## Calculated minimum optical phonon frequency, mean nearest-neighbour distance and maximum zone-centre phonon frequency without LO shift of crystals that contain tin

The table below lists minimum optical phonon frequency, mean nearest-neighbour distance and maximum zone-centre phonon frequency without LO shift for 13 crystals that contain tin. All values were calculated with r2SCAN in the unnamed plane-wave code.

```
crystal,structure,min. optical phonon at Γ (cm⁻¹),mean nearest-neighbour distance (Å),"max. phonon at Γ, no LO shift (cm⁻¹)"
HfTiSn2O6,I4mm,-76,1.99,830.61
MgZnSn4O10,Amm2,78,2.01,752.63
ZrSnO3,R3m,150,2.06,587.46
Si3Sn,P2_1/m,27,2.43,475.37
Cu2ZnSnSe4,I-4,61,2.44,225.23
Si2GeSn,R3m,76,2.45,439.21
Ni3Sn,Fm-3m,165,2.54,239.41
SnS,Pnma,38,2.63,295.22
Ge5Sn7,P3m1,27,2.64,263.55
MnPtSn,half-Heusler,157,2.69,177.19
InAuSn,I4/mmm,-30,2.84,154.75
Ti3Sn,Cu3Au type,161,2.94,249.26
Zr3Sn,I4/mmm,128,3.08,201.61
```

Zr3Sn shows the largest mean nearest-neighbour distance in the table, at 3.08 Å, while HfTiSn2O6 shows the smallest, at 1.99 Å. The maximum zone-centre phonon frequency without LO shift and the mean nearest-neighbour distance broadly move in opposite directions: where the maximum zone-centre phonon frequency without LO shift is higher, the mean nearest-neighbour distance is mostly smaller.

For SnS and Cu2ZnSnSe4 the pattern is reversed: SnS leads in maximum zone-centre phonon frequency without LO shift (295.22 cm⁻¹ against 225.23 cm⁻¹), yet its mean nearest-neighbour distance is larger (2.63 Å against 2.44 Å). Likewise, Ge5Sn7 combines a higher maximum zone-centre phonon frequency without LO shift than Ni3Sn (263.55 cm⁻¹ compared with 239.41 cm⁻¹) with a mean nearest-neighbour distance that is larger (2.64 Å compared with 2.54 Å).

The phonon frequencies are listed below, with imaginary frequencies given as negative values. Any such value shows that the structure is not stable in this form. Not all of these crystals are known to be makeable, since calculations of this kind cannot show that, and some exist only on paper.